## Density of states near the Fermi level and work function of films with (10-10) faces

Below you'll find density of states near the Fermi level and work function for 7 films with (10-10) faces. These are calculated values. I used SIESTA with PBE.

\begin{tabular}{lrrrr}
\hline
crystal & crystal structure & film & DOS within 0.2 eV of the Fermi level (states/eV per atom) & work function (eV) \\
\hline
HfTa2C3(10-10) & P-3m1 & 11.1 Å & 0.3 & 4.1 \\
HfN(10-10) & NiAs type & 8.2 Å & 0.3 & 3.1 \\
TaNb2N3(10-10) & P-62m & 8.9 Å & 0.4 & 3.7 \\
TiMoN2(10-10) & P-3m1 & 7.4 Å & 0.6 & 3.9 \\
Co4Rh(10-10) & – & 11 Å, Rh at the surface & 1.0 & 4.7 \\
NiPdBi2(10-10) & P-3m1 & 3.7 Å & 1.1 & 4.4 \\
NiPd(10-10) & P-3m1 & 4.7 Å & 1.9 & 5.0 \\
\hline
\end{tabular}

Crystals with a higher density of states near the Fermi level mostly have a larger work function as well. It's a tendency, not a rule. Compare TaNb2N3(10-10) with HfTa2C3(10-10). TaNb2N3(10-10) has a higher density of states near the Fermi level (0.4 states/eV per atom against 0.3 states/eV per atom). Its work function, though, is smaller: 3.7 eV against 4.1 eV. I split the table. The 3 crystals that contain nitrogen average 3.6 eV in work function. The remaining ones average 4.5 eV.